## Crystals that contain iodine: calculated density of states near the Fermi level and volume per atom

The table gives the density of states near the Fermi level and volume per atom calculated for 15 crystals that contain iodine. The calculations were performed with VASP at the rev-vdW-DF2 level.

\begin{tabular}{lrrr}
\hline
crystal & structure & DOS within 0.2 eV of the Fermi level (states/eV per atom) & volume per atom (Å³) \\
\hline
CrCuIN & R3m & 0.5 & 17.568 \\
Cr2PI & P3m1 & 0.7 & 19.933 \\
Ni2AsI & R3m & 1.1 & 20.011 \\
Fe2SeI2O & P4mm & 0.9 & 20.721 \\
VWP2I2 & P-6m2 & 1.2 & 21.886 \\
InFePI & P4mm & 0.8 & 24.877 \\
Ga2TeI2O & Pmm2 & 0.1 & 25.409 \\
TiSiP2I2 & Pm & 0.3 & 25.594 \\
Cr2SbIBr2 & Pmm2 & 0.5 & 26.549 \\
FeCuI4 & Cm & 1.1 & 30.010 \\
FeI2 & P-3m1 & 1.1 & 30.389 \\
CrFeI4 & Cm & 1.0 & 30.960 \\
SiSeI2 & C2/m & 0.4 & 31.346 \\
Al2SbI & P-6m2 & 0.4 & 33.237 \\
BiI & zinc blende & 1.2 & 52.428 \\
\hline
\end{tabular}

When the crystals are grouped, the 5 that contain iron show a mean density of states near the Fermi level of 1.0 states/eV per atom, while the remainder show 0.6 states/eV per atom. When the volume per atom is compared with the density of states near the Fermi level, no clear pattern emerges.